Results for crystals of space group I4/mmm: mean nearest-neighbour distance, formation energy and degree of spin polarisation near the Fermi level

We ran PBEsol calculations in VASP for 14 crystals of space group I4/mmm, and the table shows the resulting mean nearest-neighbour distance, formation energy and degree of spin polarisation near the Fermi level.

| crystal | mean nearest-neighbour distance (Å) | formation energy (eV/atom) | degree of spin polarisation (%) |
|---|---|---|---|
| Mn3N2 | 1.8969 | −0.33 | 32.5 |
| Ce3Hg | 3.2458 | −0.10 | 23.6 |
| Nb3V2N5 | 2.1018 | −1.17 | 17.6 |
| Pr2MnN2Cl2 | 2.3500 | −1.60 | 82.0 |
| Gd2CuS4 | 2.4599 | −1.42 | 2.2 |
| LuMn2Si2 | 2.4461 | −0.66 | 0.4 |
| Sr2CrO4 | 2.0758 | −2.65 | 90.2 |
| Ni3Ag4 | 2.5697 | 0.16 | 38.6 |
| NiCu2Ru | 2.5381 | 0.29 | 51.6 |
| Fe3N2 | 1.8945 | −0.06 | 31.4 |
| NdCo2Ge2 | 2.4683 | −0.62 | 56.5 |
| VRh2Sn | 2.7205 | −0.43 | 70.4 |
| Gd2YO2 | 2.5651 | −2.20 | 22.6 |
| In2FeF4 | 2.2361 | −1.65 | 98.6 |

The formation energy does not follow the degree of spin polarisation near the Fermi level in any obvious pattern within this set. If you sort by degree of spin polarisation near the Fermi level, In2FeF4 comes out on top with 98.6 %, while LuMn2Si2 sits at the bottom with 0.4 %.